The following table contains calculated volume per atom and density for 10 crystals that contain bismuth. The calculations were done with PBE in SIESTA. The mean atomic mass in the table is not a result of the calculations but follows directly from the chemical formula.

```
crystal      structure  volume per atom (Å³)  density (g/cm³)  mean atomic mass (u)
GaPb6Bi           R-3m                31.508           10.026                190.24
In2Bi3Sb         P-6m2                32.739            8.270                163.06
PdPt3Bi3Sb5         P1                24.968           10.682                160.62
BaSrBi2Sb2          Cm                37.493            6.543                147.74
Ag2BiSb          P-6m2                25.390            8.935                136.62
InNi6SnBiSb       Pmm2                16.256            9.361                 91.64
BiSbSe2O2         Cmmm                22.620            6.370                 86.78
NaBiS2          P4/mmm                23.709            5.184                 74.02
LaFeBi2O6           R3                15.499            7.593                 70.87
KZr2BiO6        P4/mmm                14.357            6.090                 52.65
```

In this set, the density is highest for PdPt3Bi3Sb5 and lowest for NaBiS2. Looking at the densities and mean atomic masses together, a higher density is mostly accompanied by a higher mean atomic mass. The tendency does not hold for InNi6SnBiSb and In2Bi3Sb. The density of InNi6SnBiSb is higher (9.361 g/cm³, against 8.270 g/cm³ for In2Bi3Sb). Its mean atomic mass is lower (91.64 u, against 163.06 u). I attribute the lower density of In2Bi3Sb to the space its atoms occupy. Its volume per atom is 32.739 Å³, while that of InNi6SnBiSb is 16.256 Å³, and this difference more than offsets the higher mean atomic mass of In2Bi3Sb. I also find the tendency broken for LaFeBi2O6 and BiSbSe2O2. Here LaFeBi2O6 has a density of 7.593 g/cm³ and BiSbSe2O2 one of 6.370 g/cm³, so the density of LaFeBi2O6 is higher, but the mean atomic mass of LaFeBi2O6 is lower, at 70.87 u against 86.78 u. Even with heavier atoms, BiSbSe2O2 is less dense than LaFeBi2O6. The reason is the volume per atom, which is 22.620 Å³ for BiSbSe2O2 and 15.499 Å³ for LaFeBi2O6. I find a mean density of 6.684 g/cm³ for the 3 crystals that contain oxygen, and 8.429 g/cm³ for the rest.